Calculated Poisson's ratio, elastic constant C12 and elastic constant C44 for crystals of two elements

This table covers 9 crystals of two elements. It shows Poisson's ratio, elastic constant C12 and elastic constant C44. These were computed with PBEsol, using the unnamed plane-wave code.

```
crystal,Poisson's ratio,C12 (GPa),C44 (GPa)
TiRe2 (P6_3/mmc),0.38,246,63
WS3 (P4/ncc),0.22,33,4
Ga2Pt (antifluorite),0.42,119,29
Al2Co (I4/mmm),0.30,157,149
Li5Zr2 (R-3m),0.28,16,12
NiRu2 (P-62m),0.31,217,117
TaCo3 (Cu3Au type),0.27,203,192
Pt2Sn3 (P6_3/mmc),0.37,109,27
LiGa2 (fluorite),0.40,37,10
```

TaCo3 has the highest elastic constant C44, at 192 GPa. WS3 has the lowest, at 4 GPa. Compare elastic constant C12 and elastic constant C44. In most cases, the crystal with the higher elastic constant C12 also has the higher elastic constant C44. The tendency does not hold for TiRe2 and Al2Co. The elastic constant C12 is 246 GPa for TiRe2 and 157 GPa for Al2Co. The elastic constant C44 is 63 GPa for TiRe2 and 149 GPa for Al2Co, so lower for TiRe2.